### Point defects in crystals that contain molybdenum compared by outward shift of the neighbours, maximum shift of a host atom and defect formation energy

We use Quantum ESPRESSO to calculate, with LDA, the outward shift of the neighbours, maximum shift of a host atom and defect formation energy of 9 point defects in crystals that contain molybdenum. The table collects the results.

| crystal | crystal structure | defect | mean outward shift of neighbours (Å) | max. shift of a host atom (Å) | defect formation energy (eV) |
|---|---|---|---|---|---|
| MoSeS | P6_3mc | Se vacancy, cell of 23 atoms | -0.040 | 0.049 | 2.9 |
| MoTeSe | P-3m1 | Te-on-Se antisite, +1.2% biaxial strain in the (0001) plane, cell of 24 atoms | 0.058 | 0.059 | 0.5 |
| MoSiGe | I4mm | Mo-on-Ge antisite, cell of 27 atoms | -0.010 | 0.042 | 3.0 |
| Nb2W2Mo | I4/mmm | Mo-on-Nb antisite, cell of 25 atoms | -0.018 | 0.020 | 0.1 |
| Mo3Ge | Pm-3n | Mo vacancy, cell of 31 atoms | -0.041 | 0.112 | 2.0 |
| WMoSi3Ge | P4mm | Si-on-W antisite, cell of 24 atoms | 0.024 | 0.053 | 4.6 |
| MoN | P6_3/mmc | Mo vacancy (site 1 of 2), cell of 31 atoms | 0.029 | 0.162 | 0.0 |
| TaMoN2 | P-3m1 | Ta vacancy, cell of 35 atoms | 0.021 | 0.106 | 2.0 |
| WMo2Si6 | C222 | Mo vacancy, cell of 35 atoms | -0.071 | 0.112 | 3.1 |

We find the largest maximum shift of a host atom for the Mo vacancy in MoN, at 0.162 Å, and the smallest maximum shift of a host atom for the Mo-on-Nb antisite in Nb2W2Mo, at 0.020 Å. In this table, the defect formation energy and the maximum shift of a host atom show no clear relation.